The table lists 13 crystals that contain lithium with their shear modulus, density, volume per atom and bulk modulus, calculated with PBEsol in the unnamed plane-wave code.

| crystal | structure | shear modulus (GPa) | density (g/cm³) | volume per atom (Å³) | bulk modulus (GPa) |
|---|---|---|---|---|---|
| LiGaSnS4 | I-4 | 15.50 | 3.370 | 22.78 | 27.06 |
| NaLiH2 | P4/mmm | 27.16 | 1.194 | 11.11 | 28.86 |
| Li9BiSb2 | Immm | 26.06 | 4.072 | 17.50 | 32.33 |
| LiCuHgPbTe4 | I-4 | 11.01 | 6.513 | 31.51 | 34.55 |
| Li2Al2TeSe3 | C2 | 15.80 | 3.678 | 24.40 | 36.36 |
| LiMgAs | P4/nmm | 38.81 | 3.416 | 17.20 | 52.73 |
| NaLi3Cu4O4 | Imm2 | 29.25 | 4.065 | 12.32 | 64.54 |
| Li4MgZnSiGeO8 | Pm | 45.74 | 3.439 | 10.45 | 91.71 |
| Li2TaNbO6 | R3 | 76.83 | 6.065 | 10.51 | 120.99 |
| LiCoO2 | R-3m | 90.22 | 5.145 | 7.90 | 157.95 |
| Li2TiWO6 | P4/m | 105.15 | 5.397 | 10.51 | 157.99 |
| LiAl5O8 | Pmna | 120.35 | 3.607 | 8.87 | 203.61 |
| LiCoIrSi | P3m1 | 124.00 | 10.801 | 11.00 | 217.06 |

Comparing any two crystals, the one with the larger volume per atom usually has the lower shear modulus. LiCoIrSi and Li4MgZnSiGeO8 go against this tendency: LiCoIrSi has the larger volume per atom (11.00 Å³ against 10.45 Å³), yet its shear modulus, 124.00 GPa, is higher than that of Li4MgZnSiGeO8, 45.74 GPa. LiMgAs and NaLiH2 also do not follow the rule. Judged by volume per atom, LiMgAs ranks above NaLiH2 (17.20 Å³ against 11.11 Å³), whereas its shear modulus is higher than that of NaLiH2, at 38.81 GPa compared with 27.16 GPa. A mean volume per atom of 10.09 Å³ holds for the 6 crystals that contain oxygen, against 19.36 Å³ for the rest. The volume per atom hardly separates NaLiH2 from LiCoIrSi (11.11 Å³ and 11.00 Å³), while the shear modulus does: 27.16 GPa for NaLiH2, 124.00 GPa for LiCoIrSi.